### Computed maximum gap near the Fermi level and change in volume per atom, point defects in crystals that contain platinum

Calculations with PBE in Quantum ESPRESSO 7.5 gave the maximum gap near the Fermi level and change in volume per atom shown below for 11 point defects in crystals that contain platinum.

| crystal | crystal structure | defect | max. gap near the Fermi level (eV) | change in volume (%) |
|---|---|---|---|---|
| CaPtB2O6 | R-3 | 25% Si | 1.95 | 3.663 |
| K2PtF6 | P-3m1 | Cs-doped, cell of 54 atoms | 2.52 | 2.837 |
| Hf2NiPtGe2 | P-4m2 | Ag-doped, cell of 24 atoms | 0.27 | 2.296 |
| Rb2PtS2 | Immm | 25% Au | 0.70 | 1.778 |
| TiPtGe | half-Heusler | Au-doped, cell of 24 atoms | 0.88 | 0.863 |
| TiPtSi | half-Heusler | Au-doped, cell of 24 atoms | 0.90 | 0.796 |
| RbKPt4Se6 | R3m | Pd-doped, cell of 24 atoms | 0.63 | −0.040 |
| Ti2Pt2SiGe | P-4m2 | P-doped, cell of 24 atoms | 0.87 | −0.667 |
| Pt3PO4F3 | R3 | 25% N | 1.17 | −1.879 |
| CdPtF6 | R-3 | Ga-doped, cell of 32 atoms | 0.63 | −2.132 |
| HfPtSi | half-Heusler | 25% Co | 1.04 | −3.493 |

The extremes of maximum gap near the Fermi level are 2.52 eV for Cs-doped K2PtF6 and 0.27 eV for Ag-doped Hf2NiPtGe2. No clear relation between the maximum gap near the Fermi level and the change in volume per atom is apparent in these data.